Distance to the site's neighbours and change in volume per atom across a set of titanium-doped crystals

Using CHGNet 0.3.0 in the chgnet package, distance to the site's neighbours and change in volume per atom were calculated for 14 titanium-doped crystals, and the table gives the results.

```
crystal    crystal structure                      defect  mean distance to neighbours (Å)  change in volume (%)
VMnCuO4                 Cmcm  Ti-doped, cell of 28 atoms                           1.8443                -0.126
YNbO4                   P2/c  Ti-doped, cell of 24 atoms                           1.9002                -0.876
Al5In3N8                  Pm  Ti-doped, cell of 32 atoms                           1.9699                -1.717
NaMnO2                  C2/m  Ti-doped, cell of 32 atoms                           1.9775                 0.674
ScAl2InO6                 R3  Ti-doped, cell of 40 atoms                           2.0063                 1.212
Li2TaNbO6                 R3  Ti-doped, cell of 40 atoms                           2.0128                -0.464
ScFeBi2O6                 R3  Ti-doped, cell of 40 atoms                           2.0187                 0.221
AlFeBi2O6                 R3  Ti-doped, cell of 40 atoms                           2.0536                -1.566
Nb2InC              P6_3/mmc  Ti-doped, cell of 32 atoms                           2.1082                -0.245
HfO2                  P2_1/c  Ti-doped, cell of 24 atoms                           2.1220                -1.296
Sc3AlInN5                 Cm  Ti-doped, cell of 30 atoms                           2.1631                -0.430
ZnTe             zinc blende  Ti-doped, cell of 32 atoms                           2.6344                 0.350
LuS                rock salt  Ti-doped, cell of 32 atoms                           2.6371                -0.645
CaSi2                   R-3m  Ti-doped, cell of 24 atoms                           2.7901                -3.590
```

Here, knowing the distance to the site's neighbours of a crystal says little about its change in volume per atom. For Ti-doped Al5In3N8 and Ti-doped NaMnO2, similar values of distance to the site's neighbours, 1.9699 Å and 1.9775 Å, come with distinct values of change in volume per atom, -1.717 % and 0.674 %. On average, the distance to the site's neighbours is 1.9919 Å for the 8 crystals that contain oxygen and 2.3838 Å for the others.